# Mean nearest-neighbour distance, density and band gap for a set of crystals of space group I4mm that contain oxygen

All values in the table are calculated. They cover the mean nearest-neighbour distance, density and band gap of 8 crystals of space group I4mm that contain oxygen and come from LDA runs in VASP 6.6.1.

| crystal | mean nearest-neighbour distance (Å) | density (g/cm³) | band gap (eV) |
|---|---|---|---|
| GaBiTeO2 | 2.324 | 8.66 | 0.0 |
| TaNbO5 | 1.894 | 4.53 | 1.2 |
| SrLi2TaNbO7 | 2.017 | 5.86 | 1.4 |
| BaSrRuO4 | 2.136 | 6.71 | 0.0 |
| LaMgAlO4 | 1.876 | 5.25 | 2.6 |
| Zr2TiSnPb4O12 | 2.076 | 8.51 | 2.3 |
| ZrTiPb2O6 | 2.041 | 8.31 | 2.1 |
| LaLuMgO4 | 2.030 | 7.92 | 2.8 |

On the whole, the mean nearest-neighbour distance is larger where the density is higher. Not every pair fits. ZrTiPb2O6 has a density of 8.31 g/cm³ and BaSrRuO4 one of 6.71 g/cm³, yet the mean nearest-neighbour distance of ZrTiPb2O6 (2.041 Å) is smaller than that of BaSrRuO4 (2.136 Å). GaBiTeO2 has the largest mean nearest-neighbour distance in the table (2.324 Å), and LaMgAlO4 the smallest mean nearest-neighbour distance (1.876 Å).